Calculations with r2SCAN+D3(BJ)+SOC in the unnamed plane-wave code were carried out for 14 crystals of two elements, and the resulting band gap and mean nearest-neighbour distance are collected in the table. No calculation is needed for the mean atomic mass, which is fixed by the formula of each crystal.

```
crystal    structure  mean atomic mass (u)  band gap (eV)  mean nearest-neighbour distance (Å)
SiO2        P4_2/mnm                    20            6.6                                 1.76
HfO2        P4_2/mnm                    70            4.5                                 2.08
ZnS      zinc blende                    49            2.8                                 2.32
GeO2        P4_2/mnm                    35            2.6                                 1.87
TiO2        P4_2/mnm                    27            2.2                                 1.94
SnO2        P4_2/mnm                    50            1.9                                 2.05
ZnSe     zinc blende                    72            1.8                                 2.44
BP              R-3m                    21            1.0                                 1.86
TaV2     cubic Laves                    94            0.0                                 2.64
Mo3B2         P4/mbm                    62            0.0                                 2.18
Nb2C            Pnnm                    66            0.0                                 2.16
PdTe2      CdI2 type                   121            0.0                                 2.71
Ta2Mo3        I4/mmm                   130            0.0                                 2.73
W2C             Pnnm                   127            0.0                                 2.11
```

The series SiO2 6.6 eV, GeO2 2.6 eV, SnO2 1.9 eV differs only in one element, taken from successive rows of the same group. The band gap falls steadily along it. Where a crystal has a higher mean atomic mass than another, its band gap is in most cases smaller. A counterexample is given by HfO2 and BP. Although HfO2 has the higher mean atomic mass (70 u against 21 u), a larger band gap is obtained for it (4.5 eV against 1.0 eV). A further exception is found for ZnSe and Mo3B2: ZnSe has the higher mean atomic mass of the two (72 u against 62 u), yet its band gap is larger (1.8 eV against 0.0 eV). When only the 5 crystals that contain oxygen are considered, the mean band gap is 3.6 eV. The rest average 0.6 eV.